**Results for crystals with the cubic Laves structure: mean nearest-neighbour distance and density**

We look at 14 crystals with the cubic Laves structure in this table. The mean nearest-neighbour distance and density were calculated with PBE, using Quantum ESPRESSO. No calculation is behind the mean atomic mass. You can read it off the formula.

```
crystal,mean atomic mass (u),mean nearest-neighbour distance (Å),density (g/cm³)
Be2Cu,27.19,2.241,5.03
MgCu2,50.47,2.629,5.78
NaBi2,146.98,3.522,7.01
ZrZn2,73.99,2.761,7.32
YNi2,68.76,2.687,7.39
SrPd2,100.15,2.966,7.99
FeNi2,57.74,2.451,8.17
In2Bi,146.21,3.340,8.17
Cr2Mo,66.65,2.548,8.39
LaNi2,85.43,2.759,8.47
BaPd2,116.72,3.028,8.76
LaRu2,113.68,2.885,9.87
Hf2Cu,140.18,2.963,11.23
LaPt2,176.36,2.938,14.49
```

Of all crystals here, NaBi2 has the largest mean nearest-neighbour distance: 3.522 Å. Be2Cu has the smallest mean nearest-neighbour distance: 2.241 Å. In most cases a higher mean atomic mass goes with a larger mean nearest-neighbour distance. Take LaPt2 and BaPd2. The mean atomic mass of LaPt2 is higher, 176.36 u against 116.72 u. But its mean nearest-neighbour distance is smaller, 2.938 Å against 3.028 Å.